## Crystals of space group P3m1 that contain carbon: formation energy and lattice parameter a

Listed below are 12 crystals of space group P3m1 that contain carbon with their formation energy and lattice parameter a, as obtained from r2SCAN+SOC calculations in the unnamed code.

```
crystal,formation energy (eV/atom),a (Å)
Si2Ge2SnC,0.249,3.80
TiWC,-0.550,3.00
TaMo2SiC4,0.138,3.37
HfMo2SiC4,0.094,3.37
Si2GeC,0.347,3.45
Si11C,0.164,3.74
Si5GeC6,-0.234,3.10
MoSiC2,0.215,3.11
TiMoC,-0.558,3.00
Nb2V2CN3,-0.923,2.86
TiMo2SiC4,0.081,3.31
WSi2C3,0.063,3.09
```

The highest formation energy in the table is found for Si2GeC (0.347 eV/atom), the lowest for Nb2V2CN3 (-0.923 eV/atom). The lattice parameter a and the formation energy largely increase together: the higher the formation energy, the larger the lattice parameter a in most cases. Against this tendency, the lattice parameter a of MoSiC2 (3.11 Å) is smaller than that of HfMo2SiC4 (3.37 Å), even though the formation energy of MoSiC2 (0.215 eV/atom) is higher than that of HfMo2SiC4 (0.094 eV/atom). The average formation energy differs between the 9 crystals that contain silicon (0.124 eV/atom) and the rest of the table (-0.677 eV/atom).